Calculated band gap, ionisation energy and electron affinity of films with (010) faces

Below are 14 films with (010) faces. Their band gap, ionisation energy and electron affinity come from PBEsol calculations run in SIESTA 5.4.2. Before these calculations, the structures had been relaxed with r2SCAN.

```
crystal	crystal structure	film	band gap (eV)	ionisation energy (eV)	electron affinity (eV)
ScAlN2(010)	Cm	10.1 Å	2.669	4.3	1.59
LaLuY2O6(010)	Cm	3.6 Å	2.960	4.4	1.44
AlGaIn4N6(010)	Cm	5.1 Å	0.255	4.7	4.41
ZrHfSe4(010)	P2_1/m	5.9 Å	0.607	4.9	4.29
ZnHg2Te3(010)	Imm2	13.3 Å	0.882	5.0	4.09
AlGa2As3(010)	Cmc2_1	10.4 Å	1.265	5.0	3.73
ScInN2(010)	Pmc2_1	6.1 Å	1.276	5.2	3.91
AlGaIn2P4(010)	Cm	10.0 Å	1.056	5.3	4.23
BaNiF4(010)	Cmc2_1	21.6 Å	0.551	5.5	4.98
Lu2Se3(010)	Immm	5.5 Å	1.855	5.7	3.80
ZrSiGe2O8(010)	Cmmm	9.6 Å	1.715	6.8	5.07
HfO2(010)	Pca2_1	10.0 Å	3.603	7.0	3.39
BaZnF4(010)	Cmc2_1	21.8 Å	4.864	7.2	2.29
SiO2(010)	Cc	4.4 Å	5.666	8.4	2.73
```

As a tendency, the crystals with the larger electron affinities are those with the smaller band gaps, with some exceptions. One case against the tendency: ZrSiGe2O8(010) has an electron affinity of 5.07 eV and ZnHg2Te3(010) one of 4.09 eV, but the band gap of ZrSiGe2O8(010) (1.715 eV) is larger than that of ZnHg2Te3(010) (0.882 eV). Split by whether they contain oxygen, the crystals give mean band gaps of 3.486 eV (the 4 that do) and 1.528 eV (the rest). The band gap ranges from 0.255 eV for AlGaIn4N6(010) up to 5.666 eV for SiO2(010).